I calculated the minimum direct gaps of 13 crystals of two elements with LDA (VWN), using FLEUR MaX-R8.1, and the table lists the results. The structures used here had been relaxed beforehand with PBEsol, not with the method of the calculations themselves. Unlike the other columns, the mean atomic mass comes from the formula and not from any calculation.

```
crystal	structure	minimum direct gap (eV)	mean atomic mass (u)
Cs3Bi	Fm-3m	0.712	151.9
InBr	Cmcm	0.943	97.4
HfO2	I4_1/amd	4.544	70.2
HfO2	P4_2/mnm	3.766	70.2
La2O3	P-3m1	3.817	65.2
SrCl2	fluorite	5.140	52.8
SnO2	P4_2/mnm	0.857	50.2
ZnO	zinc blende	0.644	40.7
CaCl2	Pnnm	5.187	37.0
K2S	antifluorite	2.444	36.8
NaCl	rock salt	4.789	29.2
Mg2C	antifluorite	1.574	20.2
Li2O	rutile	3.449	10.0
```

In this table the minimum direct gap and the mean atomic mass show no clear relation. No crystal here exceeds the minimum direct gap of CaCl2, which is 5.187 eV, and none falls below that of ZnO, which is 0.644 eV. I compared the 3 crystals that contain chlorine with the remainder. Their mean minimum direct gap is 5.039 eV, that of the others 2.275 eV.